# Calculated surface energy, density of states near the Fermi level and work function for films with (010) faces

For this table I ran CP2K with PBE on 8 films with (010) faces and took their surface energy, density of states near the Fermi level and work function from the output.

| crystal | crystal structure | film | surface energy (J/m²) | DOS within 0.2 eV of the Fermi level (states/eV per atom) | work function (eV) |
|---|---|---|---|---|---|
| CuSe2(010) | Pnnm | 12.5 Å | 0.1 | 0.535 | 5.256 |
| WP2(010) | Cmc2_1 | 5.5 Å | 1.4 | 0.767 | 5.151 |
| TaMo(010) | Cmmm | 14.0 Å | 2.6 | 0.790 | 4.710 |
| HfWO4(010) | Cmmm | 3.5 Å | 1.1 | 0.508 | 4.561 |
| CuPtSn2(010) | Pnnm | 10.7 Å | 0.8 | 0.610 | 4.390 |
| PdPtGe2(010) | Pmn2_1 | 11.6 Å | 1.3 | 0.355 | 4.355 |
| ZnGa8Pt(010) | C222 | 5.8 Å | 0.6 | 0.384 | 3.962 |
| ZrTiNbN3(010) | Imm2 | 8.9 Å | 1.3 | 0.485 | 2.748 |

I get the highest density of states near the Fermi level for TaMo(010) (0.790 states/eV per atom) and the lowest density of states near the Fermi level for PdPtGe2(010) (0.355 states/eV per atom). I see a general trend: a larger work function usually comes with a higher density of states near the Fermi level. Compare CuSe2(010) with TaMo(010). The work function of CuSe2(010) is 5.256 eV, that of TaMo(010) 4.710 eV, but the density of states near the Fermi level of CuSe2(010), 0.535 states/eV per atom, is lower than that of TaMo(010), 0.790 states/eV per atom. I averaged the density of states near the Fermi level separately: 0.450 states/eV per atom for the 3 crystals that contain platinum, and 0.617 states/eV per atom for the rest.